### Results for crystals of space group P3m1: volume per atom, elastic constant C12, elastic constant C33 and shear modulus

Calculated volume per atom, elastic constant C12, elastic constant C33 and shear modulus (method PET-OMat-S, code UPET 0.3.1) are tabulated for 12 crystals of space group P3m1.

<table>
<tr><th>crystal</th><th>volume per atom (Å³)</th><th>C12 (GPa)</th><th>C33 (GPa)</th><th>shear modulus (GPa)</th></tr>
<tr><td>InCuSnBi</td><td>25.966</td><td>36.5</td><td>36.5</td><td>8.9</td></tr>
<tr><td>GeSn2Te2Se</td><td>30.031</td><td>18.7</td><td>31.4</td><td>16.1</td></tr>
<tr><td>In2BSb2As</td><td>27.814</td><td>31.3</td><td>112.4</td><td>21.7</td></tr>
<tr><td>NiAuSn2</td><td>20.244</td><td>73.4</td><td>148.4</td><td>29.7</td></tr>
<tr><td>CdGeN2</td><td>14.026</td><td>74.5</td><td>275.9</td><td>45.9</td></tr>
<tr><td>Al2GaP3</td><td>20.875</td><td>47.9</td><td>161.6</td><td>48.3</td></tr>
<tr><td>Si12SnC3</td><td>17.052</td><td>48.3</td><td>244.1</td><td>56.4</td></tr>
<tr><td>Si5C</td><td>16.845</td><td>49.5</td><td>246.7</td><td>61.0</td></tr>
<tr><td>AlGaIn6N8</td><td>14.713</td><td>98.3</td><td>241.3</td><td>63.8</td></tr>
<tr><td>FeCo2Ni</td><td>11.002</td><td>135.1</td><td>301.5</td><td>70.1</td></tr>
<tr><td>Ti2Fe8WMo</td><td>12.300</td><td>80.5</td><td>268.9</td><td>77.3</td></tr>
<tr><td>MnFe2Co7</td><td>10.730</td><td>69.3</td><td>175.7</td><td>81.0</td></tr>
</table>

The highest elastic constant C33 belongs to FeCo2Ni and the lowest elastic constant C33 to GeSn2Te2Se. Volume per atom and elastic constant C33 mostly move in opposite directions in this set. CdGeN2 and MnFe2Co7 do not follow this: CdGeN2 has the larger volume per atom (14.026 Å³ against 10.730 Å³), but its elastic constant C33 is higher (275.9 GPa against 175.7 GPa). Splitting the table into the 4 crystals that contain tin and the rest gives mean elastic constants C33 of 115.1 GPa and 223.0 GPa.